# Band gap, effective hole mass and effective electron mass of crystals that contain silicon from calculation

Below are 6 crystals that contain silicon. Their band gap, effective hole mass and effective electron mass come from WC calculations carried out in GPAW. Each crystal structure had been relaxed with r2SCAN beforehand. The mean atomic mass is not a result of the calculations. It follows from the formula.

| crystal | band gap (eV) | mean atomic mass (u) | hole mass (mₑ) | electron mass (mₑ) |
|---|---|---|---|---|
| Si3N4 (P6_3/m) | 4.21 | 20.0 | 1.002 | 0.498 |
| SiGeO4 (P2_1/c) | 2.87 | 27.5 | 1.253 | 0.364 |
| Si5SnC6 (R3) | 2.27 | 27.6 | 0.648 | 0.384 |
| SiGe2SnO8 (P-1) | 1.63 | 35.0 | 1.344 | 0.253 |
| MgSiAsP (I2_12_12_1) | 1.15 | 39.6 | 0.282 | 0.340 |
| Si9Pb (I-4) | 0.41 | 46.0 | 0.202 | 0.258 |

The band gap ranges from 0.41 eV for Si9Pb to 4.21 eV for Si3N4. If the table is sorted by band gap, the mean atomic masses come out sorted in the opposite direction. With WC, calculated band gaps tend to fall below the measured values.